This table contains 8 crystals of space group P3m1. Their band gaps were computed with revPBE in GPAW. Before the present calculations, all structures had been relaxed using r2SCAN. The mean atomic mass is not a result of the calculations but follows from the chemical formula.

| crystal | band gap (eV) | mean atomic mass (u) |
|---|---|---|
| Si7PbC8 | 0.1 | 31.2 |
| Si3Ge2PbC2 | 0.0 | 57.6 |
| Cd2SeS | 0.9 | 84.0 |
| Ta2Mo4CN5 | 0.0 | 69.0 |
| Sr4AlGa3Si4H4 | 0.5 | 43.9 |
| MgCdSeS | 1.6 | 61.9 |
| Ta2W4CN5 | 0.0 | 98.3 |
| SrGaSiH | 0.6 | 46.6 |

Averaged over the 4 crystals that contain carbon, the band gap is 0.0 eV, compared with 0.9 eV for the rest of the table. No consistent connection is found here between band gap and mean atomic mass.